For 7 point defects in crystals that contain potassium, unnamed-code calculations at the r2SCAN+rVV10 level give the maximum atomic spin moment and change in volume per atom shown below.

```
crystal     crystal structure                      defect  max. spin moment of an atom (μB)  change in volume (%)
K2BrClO6                  R3m  Se-doped, cell of 40 atoms                              0.17                   0.4
KLi4NbO5                  P-1  Mo-doped, cell of 44 atoms                              0.43                  -0.2
K3TaO8                  I-42m  Sr-doped, cell of 24 atoms                              0.12                  -0.8
KSrCO3F                 P-6m2   P-doped, cell of 42 atoms                              0.18                   4.2
K2Al2Sb2O7              P-3m1  Pb-doped, cell of 26 atoms                              0.16                   1.6
K2PdCl4                P4/mmm  Sr-doped, cell of 28 atoms                              0.17                  -2.1
KCSN                     Pbcm   O-doped, cell of 32 atoms                              0.16                  -0.1
```

Maximum atomic spin moment and change in volume per atom are not clearly related in these data.